For 7 crystals that contain hafnium, I calculated the volume per atom, Fermi velocity and formation energy with r2SCAN+rVV10 as implemented in VASP. The results are collected in the following table.

| crystal | volume per atom (Å³) | mean Fermi velocity (×10⁵ m/s) | formation energy (eV/atom) |
|---|---|---|---|
| HfTaC2 (P4/mmm) | 11.669 | 8.6 | -0.98 |
| HfTe2 (CdI2 type) | 30.895 | 3.6 | -0.98 |
| HfRu (CsCl type) | 16.662 | 8.0 | -0.90 |
| MgHfSb2 (R-3m) | 25.241 | 6.1 | -0.44 |
| HfAl3 (I4/mmm) | 16.922 | 6.9 | -0.42 |
| MgHfBi2 (R-3m) | 27.096 | 5.6 | -0.14 |
| HfSiC2 (Pmm2) | 12.353 | 6.1 | 0.40 |

Looking at the Fermi velocities and volumes per atom together, a higher Fermi velocity is mostly accompanied by a smaller volume per atom. The tendency does not hold for HfAl3 and HfSiC2. The Fermi velocity of HfAl3 is higher (6.9 ×10⁵ m/s, against 6.1 ×10⁵ m/s for HfSiC2). Its volume per atom is larger (16.922 Å³, against 12.353 Å³). The smallest volume per atom in this set is that of HfTaC2 (11.669 Å³), and the largest is that of HfTe2 (30.895 Å³).